# Computed Fermi velocity, density and volume per atom across crystals that contain lead

Listed are 10 crystals that contain lead together with their Fermi velocity, density and volume per atom. The numbers come from calculations with PBEsol, run in GPAW. The mean atomic mass column is derived from the formula and is not a computed property.

| crystal | structure | mean Fermi velocity (×10⁵ m/s) | mean atomic mass (u) | density (g/cm³) | volume per atom (Å³) |
|---|---|---|---|---|---|
| InPb | R-3m | 12.02 | 161.0 | 9.6 | 27.800 |
| SiGePb2 | C222 | 10.57 | 128.8 | 8.9 | 24.049 |
| Li2CdPb | P-6m2 | 8.75 | 83.4 | 6.5 | 21.433 |
| MgPb | NiAs type | 8.31 | 115.8 | 7.0 | 27.300 |
| InPb2 | I4/mmm | 12.05 | 176.4 | 10.3 | 28.361 |
| SnPb | CsCl type | 11.99 | 163.0 | 9.7 | 27.825 |
| NiPbS2 | P-3m1 | 4.53 | 82.5 | 7.5 | 18.186 |
| GeSnPb2 | P3m1 | 5.91 | 151.4 | 7.5 | 33.408 |
| CdPbTe2 | P4/mmm | 5.50 | 143.7 | 7.9 | 30.021 |
| MgPbBi2 | P4/mmm | 9.44 | 162.4 | 9.6 | 28.204 |

By and large, the mean atomic mass and the volume per atom rise together here: where the mean atomic mass is higher, the volume per atom is usually larger too. SnPb runs against this trend. Its mean atomic mass is higher than that of GeSnPb2 (163.0 u against 151.4 u), yet its volume per atom is smaller (27.825 Å³ against 33.408 Å³). The volume per atom spans a range from 18.186 Å³ for NiPbS2 up to 33.408 Å³ for GeSnPb2, which mark the smallest and largest values in the set.